The table below lists the volume per atom, lattice parameter c, formation energy and lattice parameter b of 6 crystals of space group Immm that contain nitrogen, as calculated with PBEsol in ABINIT.

```
crystal	volume per atom (Å³)	c (Å)	formation energy (eV/atom)	b (Å)
Y2In3N5	13.335	16.568	-0.6560	4.795
Y2Sc3N5	12.464	16.390	-1.9568	4.649
Sc3In2N5	11.732	15.984	-1.1747	4.550
Y2Ga3N5	11.615	15.738	-0.7263	4.663
Y2Al3N5	11.027	15.550	-1.2703	4.587
Sc3Al2N5	10.055	15.145	-1.7577	4.379
```

Sorting the table by volume per atom or by lattice parameter c gives the same order without exception. Among the crystals in the table, Y2In3N5 has the largest lattice parameter c, at 16.568 Å, while Sc3Al2N5 has the smallest, at 15.145 Å.